The table lists extinction coefficient at 193 nm, refractive index at 589 nm and refractive index at 193 nm for 6 crystals of three elements. All values were calculated with v2-sregTM in VASP. Before these calculations, all crystal structures had been relaxed with r2SCAN.

```
crystal         extinction coefficient at 193 nm  refractive index at 589 nm  refractive index at 193 nm
V2MoO8 (Cmm2)                                1.5                        3.08                        1.88
Ta2MoO8 (Cmm2)                               1.2                        2.86                        1.64
Nb2MoO8 (Cmm2)                               1.0                        2.82                        1.49
ZrVN2 (P4/mmm)                               1.6                        1.85                        2.53
ZrV3N4 (Pm-3m)                               1.7                        1.10                        1.86
Zr3VN4 (Pm-3m)                               1.8                        0.81                        2.62
```

The refractive index at 193 nm ranges from 1.49 for Nb2MoO8 to 2.62 for Zr3VN4. In general, the higher the refractive index at 193 nm, the higher the extinction coefficient at 193 nm. V2MoO8 and ZrV3N4 go against this. The refractive index at 193 nm of V2MoO8 is higher, 1.88 against 1.86. Yet its extinction coefficient at 193 nm is lower, 1.5 against 1.7. The refractive index at 193 nm shows no steady trend along V2MoO8 1.88, Nb2MoO8 1.49, Ta2MoO8 1.64, where one element moves down its group. The 3 crystals that contain molybdenum have a mean refractive index at 193 nm of 1.67. The rest average 2.34.